## Computed mean nearest-neighbour distance, density, band gap and formation energy for crystals that contain iodine

The table collects r2SCAN+rVV10 results from VASP for the mean nearest-neighbour distance, density, band gap and formation energy of 9 crystals that contain iodine.

```
crystal   structure  mean nearest-neighbour distance (Å)  density (g/cm³)  band gap (eV)  formation energy (eV/atom)
Ag2PbAsI       P3m1                                 2.74              7.6          0.740                       -0.20
Ag2PbSbI       P3m1                                 2.86              7.5          0.622                       -0.16
TlI            Cmcm                                 3.33              7.1          2.408                       -0.92
HfPI           P3m1                                 2.68              6.8          1.967                       -1.03
BiTeI          P3m1                                 3.12              6.6          1.479                       -0.54
SbTeI          P3m1                                 3.06              5.7          1.012                       -0.39
AsTeI          P3m1                                 2.88              5.7          1.161                       -0.25
Ga2IN         P-6m2                                 2.41              5.4          0.000                       -0.03
PTeI           P3m1                                 2.79              5.3          0.911                       -0.06
```

A larger band gap largely goes together with a lower formation energy, though not for every pair of crystals. The tendency does not hold for TlI and HfPI. With a band gap of 2.408 eV, TlI exceeds HfPI (1.967 eV) in this respect, but its formation energy of -0.92 eV/atom is higher than that of HfPI, which is -1.03 eV/atom.